**Computed maximum atomic spin moment and density for crystals of space group P6/mmm**

Here we have 10 crystals of space group P6/mmm, and for each one the table lists the maximum atomic spin moment and density, all calculated with r2SCAN in the unnamed code.

| crystal | max. spin moment of an atom (μB) | density (g/cm³) |
|---|---|---|
| FeSb | 2.8 | 7.8 |
| VCo6Ge6 | 2.2 | 8.4 |
| FePb | 2.9 | 10.6 |
| TbYGa4 | 6.0 | 7.0 |
| HoB2 | 4.0 | 8.7 |
| TbYZn4 | 6.1 | 7.1 |
| GdCu5 | 7.1 | 9.0 |
| FeSn | 2.6 | 7.9 |
| MnSn | 2.8 | 7.6 |
| Mn3CdGe2 | 3.3 | 6.7 |

There is no obvious connection in this table between the maximum atomic spin moment of a crystal and its density. The 3 crystals that contain iron have a mean maximum atomic spin moment of 2.8 μB, and the rest a mean of 4.5 μB.